Table of ionisation energy, band gap, surface energy and mean nearest-neighbour distance for films with (0001) faces

The table below gives ionisation energy, band gap, surface energy and mean nearest-neighbour distance for 10 films with (0001) faces, all calculated with r2SCAN using the unnamed code.

```
crystal         crystal structure    film  ionisation energy (eV)  band gap (eV)  surface energy (J/m²)  mean nearest-neighbour distance (Å)
Rb3As(0001)              P6_3/mmc  16.3 Å                   1.897            0.2                   0.20                               3.5508
InMo3Te3(0001)             P6_3/m   9.2 Å                   4.641            0.2                   0.82                               2.7622
LiNbO3(0001)                  R-3   9.5 Å                   7.045            4.5                   0.33                               1.9133
Si3As3N(0001)              P6_3/m   5.7 Å                   5.561            1.2                   0.40                               2.0605
GeO2(0001)                 P3_221  15.2 Å                   8.729            4.3                   0.74                               1.7363
GaInO3(0001)                  R-3  18.8 Å                   6.263            2.3                   1.33                               1.9814
LaOF(0001)                   R-3m   6.7 Å                   5.776            4.7                   0.91                               2.4294
SnO2(0001)                 P3_221   8.4 Å                   7.714            2.4                   0.59                               1.9478
Y2O3(0001)                  P-3m1  11.6 Å                   6.601            4.8                   0.91                               2.2730
InCu3O2(0001)                R-3m   6.5 Å                   4.805            1.0                   0.13                               1.9107
```

Where the band gap is larger, the ionisation energy is usually higher too. One exception is LaOF(0001): its band gap is larger than that of SnO2(0001) (4.7 eV against 2.4 eV), yet its ionisation energy is lower (5.776 eV against 7.714 eV).